For 10 crystals of three elements, the effective electron mass and band gap were calculated with PBEsol using CP2K 2026.2, and the results are given below. These calculations started from structures that had already been relaxed with LDA. The mean atomic mass was not a result of the calculations. It followed directly from the formula.

<table>
<tr><th>crystal</th><th>electron mass (mₑ)</th><th>band gap (eV)</th><th>mean atomic mass (u)</th></tr>
<tr><td>MgZn2S3 (Cc)</td><td>0.193</td><td>2.457</td><td>42</td></tr>
<tr><td>AlInO3 (C2/m)</td><td>0.259</td><td>2.167</td><td>38</td></tr>
<tr><td>ZrGeO4 (Pmmn)</td><td>0.278</td><td>1.352</td><td>38</td></tr>
<tr><td>ZrWO5 (I4mm)</td><td>0.418</td><td>1.324</td><td>51</td></tr>
<tr><td>HfWO5 (I4mm)</td><td>0.428</td><td>1.485</td><td>63</td></tr>
<tr><td>Si2GeN4 (Pm)</td><td>0.492</td><td>3.945</td><td>26</td></tr>
<tr><td>Sr2CaF6 (P-3m1)</td><td>0.519</td><td>7.033</td><td>37</td></tr>
<tr><td>SiGeO4 (P2_1)</td><td>0.537</td><td>4.217</td><td>27</td></tr>
<tr><td>Ta3NbO10 (Pm)</td><td>0.541</td><td>1.909</td><td>57</td></tr>
<tr><td>Ta3SbO10 (Pmm2)</td><td>0.610</td><td>1.288</td><td>59</td></tr>
</table>

At 7.033 eV, Sr2CaF6 showed the largest band gap of the table. Ta3SbO10 showed the smallest band gap, at 1.288 eV. As a tendency, the mean atomic mass was lower for crystals with a larger band gap. One exception was HfWO5: its band gap was larger than that of ZrWO5 (1.485 eV against 1.324 eV), yet its mean atomic mass was higher (63 u against 51 u). The 7 crystals that contain oxygen had a mean band gap of 1.963 eV, the others one of 4.478 eV.